## Calculated Poisson's ratio and longitudinal speed of sound for crystals of two elements

Below you'll find Poisson's ratio and longitudinal speed of sound for 8 crystals of two elements. These are calculated values. I used UPET 0.3.1 with PET-OMat-S.

| crystal | Poisson's ratio | longitudinal speed of sound (km/s) |
|---|---|---|
| MoPb2 (P6_222) | 0.337 | 3.31 |
| Fe7Ni (C2/m) | 0.276 | 5.45 |
| GaAs (rock salt) | 0.357 | 3.73 |
| NiF2 (P4_2/mnm) | 0.317 | 6.05 |
| Fe4Ni (Fmmm) | 0.327 | 5.28 |
| BaTe (rock salt) | 0.260 | 3.16 |
| Si3Sb4 (P-43m) | 0.269 | 3.99 |
| LaBi3 (Cu3Au type) | 0.313 | 2.85 |

I looked for a relation between Poisson's ratio and longitudinal speed of sound. In this table there isn't a clear one.